Sheets that contain chlorine compared by ionisation energy, electron affinity and minimum direct gap

The table below gathers 7 sheets that contain chlorine and gives their ionisation energy, electron affinity and minimum direct gap, all calculated with LDA in PySCF 2.15.1. The structures themselves were not optimized in this step but had already been relaxed with PBE+D3(BJ).

| crystal | form | ionisation energy (eV) | electron affinity (eV) | minimum direct gap (eV) |
|---|---|---|---|---|
| Bi4AsTe4Cl | single layer | 5.05 | 4.840 | 0.5 |
| ZrNCl | 2 layers | 6.99 | 5.248 | 2.1 |
| CuCl | 3 layers | 6.09 | 3.931 | 2.2 |
| Cd3HgBr3Cl5 | single layer | 7.68 | 5.040 | 2.6 |
| LiGaCl4 | 3 layers | 8.07 | 5.064 | 3.1 |
| CdCl2 | 3 layers | 8.20 | 4.900 | 3.3 |
| ZnCdCl4 | 2 layers | 8.13 | 4.519 | 3.6 |

The largest electron affinity in the table belongs to ZrNCl, at 5.248 eV, while CuCl sits at the other end with 3.931 eV. The ionisation energy and the electron affinity show no clear connection in this table.